## Table of minimum direct gap and electron affinity for films with (110) faces

Listed here are the minimum direct gap and electron affinity of 6 films with (110) faces, each value calculated with PBE0@PBE in GPAW. I had relaxed the crystal structures with PBE before these calculations.

```
crystal,crystal structure,film,minimum direct gap (eV),electron affinity (eV)
SrS(110),rock salt,12.9 Å,3.85,1.387
SrCO3(110),Pnma,11.2 Å,5.95,1.487
MgZnO2(110),P4/mmm,6.4 Å,4.71,2.811
ZnTe(110),zinc blende,8.7 Å,3.26,2.877
AlAs(110),zinc blende,10.1 Å,2.61,4.045
ZnO(110),zinc blende,6.5 Å,3.70,4.208
```

In most pairs of crystals, the one with the larger electron affinity has the smaller minimum direct gap. One deviation concerns SrCO3(110) and SrS(110): with 1.487 eV against 1.387 eV, SrCO3(110) has the larger electron affinity, yet its minimum direct gap, 5.95 eV, is larger than the 3.85 eV of SrS(110). Averaged over the 3 crystals that contain zinc, the electron affinity is 3.299 eV. For the rest it is 2.306 eV.